The table below collects the calculated Fermi velocity and density of states near the Fermi level of 17 crystals that contain ruthenium, obtained with PBE+SOC in FLEUR. The structures used here had been relaxed beforehand with PBEsol. Unlike the other columns, the mean atomic mass comes from the formula, not from the calculations.

```
crystal   structure  mean atomic mass (u)  mean Fermi velocity (×10⁵ m/s)  DOS within 0.2 eV of the Fermi level (states/eV per atom)
RuSi2      fluorite                    52                           5.626                                                      0.732
Al2NiRu      P4/mmm                    53                           5.296                                                      0.350
Ti2AlRu      P4/mmm                    56                           2.228                                                      0.964
AlRu        WC type                    64                           5.981                                                      0.550
Ti2CuRu      P4/mmm                    65                           2.553                                                      0.975
TiAlRu2      P4/mmm                    69                           3.803                                                      0.616
TiAlRu2     Heusler                    69                           3.332                                                      0.871
ScRu      CsCl type                    73                           5.125                                                      0.905
Ti2RuMo      P4/mmm                    73                           4.798                                                      0.793
VRu       CsCl type                    76                           3.097                                                      1.540
CuRu        WC type                    82                           3.597                                                      1.241
GaRu      CsCl type                    85                           4.751                                                      0.881
ZrRu      CsCl type                    96                           6.388                                                      0.301
TaRu3    Cu3Au type                   121                           4.835                                                      1.096
Ru3W           Pmmm                   122                           4.131                                                      0.942
HfRu      CsCl type                   140                           7.125                                                      0.231
AuRu        WC type                   149                           3.155                                                      1.528
```

At the top of the range in Fermi velocity stands HfRu with 7.125 ×10⁵ m/s, while Ti2AlRu, with 2.228 ×10⁵ m/s, sits at the bottom. Broadly, the Fermi velocity and the density of states near the Fermi level move in opposite directions, with some exceptions. Against this tendency, TaRu3 has a higher Fermi velocity than TiAlRu2 (Heusler) (4.835 ×10⁵ m/s against 3.332 ×10⁵ m/s) but a higher density of states near the Fermi level (1.096 states/eV per atom against 0.871 states/eV per atom). Averaged over the 5 crystals that contain titanium, the Fermi velocity comes to 3.343 ×10⁵ m/s, while the others average 4.926 ×10⁵ m/s.